## Results of a calculation of mean nearest-neighbour distance and density for crystals of space group R3m

The following table gives calculated values of mean nearest-neighbour distance and density for 13 crystals of space group R3m. The calculations were carried out in tblite 0.8.0 at the GFN1-xTB level. The column giving the mean atomic mass is determined by the formula of each crystal rather than by the calculations.

| crystal | mean atomic mass (u) | mean nearest-neighbour distance (Å) | density (g/cm³) |
|---|---|---|---|
| GaB3P2N2 | 24.0 | 1.7367 | 3.7 |
| Si3GePbC5 | 42.4 | 1.9501 | 5.6 |
| Ge4PbC5 | 55.8 | 2.0039 | 7.0 |
| Si6Ge2SnC5 | 35.2 | 2.0377 | 3.9 |
| GaAl3As4 | 56.3 | 2.4252 | 4.2 |
| Si8GeSn | 41.6 | 2.4293 | 3.0 |
| AlGa3AsP3 | 50.5 | 2.4301 | 3.7 |
| Si4Sn | 46.2 | 2.4334 | 3.2 |
| Ga5AsP4 | 54.7 | 2.4452 | 4.0 |
| AlGa3As3P | 61.5 | 2.4476 | 4.4 |
| Al2In3P5 | 55.3 | 2.4841 | 3.8 |
| AlIn3P4 | 61.9 | 2.5102 | 4.1 |
| SiSn3 | 96.1 | 2.6525 | 5.2 |

- On the whole, the mean nearest-neighbour distance is larger where the mean atomic mass is higher, even if not every pair of crystals follows this pattern.
- One pair that departs from this trend is Ge4PbC5 and Si4Sn. Although the mean atomic mass of Ge4PbC5 is higher (55.8 u compared with 46.2 u), its mean nearest-neighbour distance of 2.0039 Å is smaller than the 2.4334 Å found for Si4Sn.
- For Si3GePbC5 the mean atomic mass is 42.4 u and for Si8GeSn it is 41.6 u, so the two hardly differ, yet the mean nearest-neighbour distance amounts to 1.9501 Å in the first case and 2.4293 Å in the second.